The table lists the densities of states near the Fermi level of 15 crystals of space group Pm, calculated with PBE+D3(BJ) in GPAW 26.7.0. One column is not a calculated result: the mean atomic mass, which is fixed by the formula.

```
crystal     DOS within 0.2 eV of the Fermi level (states/eV per atom)  mean atomic mass (u)
TiMoSe2S2                                                       0.604                    61
HfMoS4                                                          0.544                    67
GaAsSe2S2                                                       0.490                    61
GaCuTeS                                                         0.483                    73
ReMoS4                                                          0.469                    68
HfTaTe2Se2                                                      0.451                   129
NbWS4                                                           0.440                    67
VAlSe2S2                                                        0.405                    50
TaSnSeS3                                                        0.394                    79
TiSnP2I2                                                        0.349                    80
HfTaSe2S2                                                       0.344                    97
ZrSnTe2Se2                                                      0.287                   104
HfSnTe2S2                                                       0.276                   103
ZrHfTe3Se3                                                      0.226                   111
LuTaSe2S2                                                       0.134                    96
```

A higher mean atomic mass mostly goes with a lower density of states near the Fermi level in this table. HfTaTe2Se2 goes against this tendency. Its mean atomic mass is higher than that of LuTaSe2S2 (129 u against 96 u), yet its density of states near the Fermi level, 0.451 states/eV per atom, is higher than the 0.134 states/eV per atom of LuTaSe2S2. For the 3 crystals that contain molybdenum, the density of states near the Fermi level averages 0.539 states/eV per atom. The other crystals average 0.357 states/eV per atom. Although HfTaSe2S2 and LuTaSe2S2 match closely in mean atomic mass, at 97 u and 96 u, their density of states near the Fermi level is clearly different, 0.344 states/eV per atom against 0.134 states/eV per atom. Looking at the density of states near the Fermi level column, the highest value belongs to TiMoSe2S2 (0.604 states/eV per atom) and the lowest to LuTaSe2S2 (0.134 states/eV per atom).